Overview of the surface energy and band gap of films with (010) faces

Using Quantum ESPRESSO with PBE, I obtained the surface energy and band gap of 10 films with (010) faces, listed in the table below.

```
crystal        crystal structure    film  surface energy (J/m²)  band gap (eV)
CaCl2(010)                  Pnnm  16.2 Å                   0.23           5.26
TiO2(010)                   Pnma   7.5 Å                   0.35           3.26
VInO4(010)                  P2/c  11.5 Å                   0.44           1.66
Ga3SbAsP(010)                 Cm   8.2 Å                   0.51           1.02
Pd5PtSi3(010)               Amm2  22.4 Å                   1.39           0.00
YHfCoNi(010)              Pmc2_1   5.1 Å                   1.40           0.00
LaNiC2(010)                 Amm2   9.1 Å                   1.53           0.00
Ni2SiGe(010)              P2_1/m   5.1 Å                   1.54           0.00
HfPdSi(010)                 Pnma   7.8 Å                   2.26           0.00
TiNbMo2(010)                Imm2   4.5 Å                   2.36           0.00
```

Looking at the band gaps and surface energies together, a larger band gap is mostly accompanied by a lower surface energy. I find a mean surface energy of 1.73 J/m² for the 3 crystals that contain silicon, and 0.97 J/m² for the rest.